The numbers below are calculated, not measured: band gap, surface energy and mean nearest-neighbour distance for 10 films with (100) faces that contain oxygen, obtained with PBE in GPAW.

```
crystal      crystal structure    film  band gap (eV)  surface energy (J/m²)  mean nearest-neighbour distance (Å)
TiVO4(100)                Cmmm  13.0 Å          0.000                   0.21                                1.849
CsO2(100)               I4/mmm   6.7 Å          0.000                   0.20                                1.896
W4BO(100)                I-4m2   6.5 Å          0.000                   1.87                                2.136
TiNbO4(100)              I-4m2   5.9 Å          0.000                   0.65                                1.910
YZnAsO(100)             P4/nmm   5.9 Å          0.352                   0.95                                2.308
TiSiO4(100)             Pmn2_1   8.5 Å          2.194                   1.26                                1.745
ZrGeO4(100)              I-4m2   5.8 Å          2.489                   0.70                                1.880
TiO2(100)                 C2/m  11.8 Å          2.818                   0.69                                1.851
CO2(100)              P4_12_12   6.1 Å          5.009                  -0.75                                1.291
SiO2(100)             P4_32_12   7.6 Å          5.496                   0.52                                1.638
```

Looking down the columns, crystals with a larger band gap usually show a smaller mean nearest-neighbour distance. For YZnAsO(100) and TiVO4(100), the band gap is 0.352 eV and 0.000 eV, and the mean nearest-neighbour distance is 2.308 Å and 1.849 Å. Here the crystal with the larger band gap has the larger mean nearest-neighbour distance, against the tendency.